Using UPET with PET-MAD-S 1.6, I obtained the Poisson's ratio and bulk modulus of 9 crystals of three elements, listed in the table below.

```
crystal      structure  Poisson's ratio  bulk modulus (GPa)
ZrTi2N3           P2/m            0.249                 242
ZrWS4               Pc            0.343                 108
CaZnCu4           Cmmm            0.299                  89
Si4GeSn           Imm2            0.249                  74
Mg4PbS5         I4/mmm            0.248                  72
Li2AuSn          F-43m            0.292                  62
LiAlSn    half-Heusler            0.194                  50
Cd4TeSe3          Pmm2            0.352                  44
Mg3Te2Se          P3m1            0.332                  39
```

Of the crystals in the table, Cd4TeSe3 has the highest Poisson's ratio (0.352) and LiAlSn the lowest (0.194). The bulk modulus and the Poisson's ratio do not appear to be related in any clear way here. The mean Poisson's ratio is 0.245 among the 3 crystals that contain tin and 0.304 among the others.